## Calculated effective electron mass and minimum direct gap of crystals that contain nitrogen

Using LDA in GPAW, we calculated the effective electron mass and minimum direct gap of 9 crystals that contain nitrogen, and the results are collected in the table below. The crystal structures had already been relaxed with PBE before these calculations were made. The mean atomic mass in the table is not a calculated result, but follows directly from each formula.

```
crystal           mean atomic mass (u)  electron mass (mₑ)  minimum direct gap (eV)
Ti2N2O (Cmc2_1)                     28                0.93                    2.071
Ga2InB3N6 (P3m1)                    31                0.50                    0.651
B2PN (P3m1)                         17                0.41                    1.015
HfSiGeN4 (Pm)                       48                0.38                    1.945
Si3Ge3N8 (P-6)                      30                0.37                    2.994
AlGa2N3 (P3m1)                      35                0.20                    2.320
ScGa5N6 (P3m1)                      40                0.20                    1.980
YInN2 (R-3m)                        58                0.17                    1.694
Ga6P5N (C222)                       49                0.09                    0.670
```

For minimum direct gap, Si3Ge3N8 sits at the upper end of the table with 2.994 eV and Ga2InB3N6 at the lower end with 0.651 eV. Plotting the minimum direct gap against the mean atomic mass for these crystals would give a scatter with no clear trend.